With VASP 6.6.1, the degree of spin polarisation near the Fermi level, density of states near the Fermi level and maximum atomic spin moment were computed at the optB86b-vdW level for 7 crystals that contain silicon, which are collected in the following table. The crystal structures used here had been relaxed beforehand with PBEsol. Unlike the other columns, the mean atomic mass is determined by the composition alone and does not come from the calculations.

```
crystal,structure,mean atomic mass (u),degree of spin polarisation (%),DOS within 0.2 eV of the Fermi level (states/eV per atom),max. spin moment of an atom (μB)
Fe3Si,P6_3/mmc,49,0.3,1.19,1.55
ZrVCo4Si4,C2/m,49,5.8,0.59,0.41
Ru4SiGe,P-6m2,84,18.4,1.36,0.39
MnCoSi,P6_3/mmc,47,21.6,0.81,2.12
CoMoSi,half-Heusler,61,35.0,1.35,0.36
LaCoSi,P4/nmm,75,35.5,0.52,0.35
VNiSi,half-Heusler,46,77.9,1.33,0.74
```

Among the listed crystals, the density of states near the Fermi level of Ru4SiGe is highest and that of LaCoSi is lowest, with 1.36 states/eV per atom and 0.52 states/eV per atom respectively. In this table, the density of states near the Fermi level does not follow the mean atomic mass in any clear way. Of the crystals listed, 4 contain cobalt. Their mean density of states near the Fermi level is 0.82 states/eV per atom, against 1.29 states/eV per atom for the remaining entries.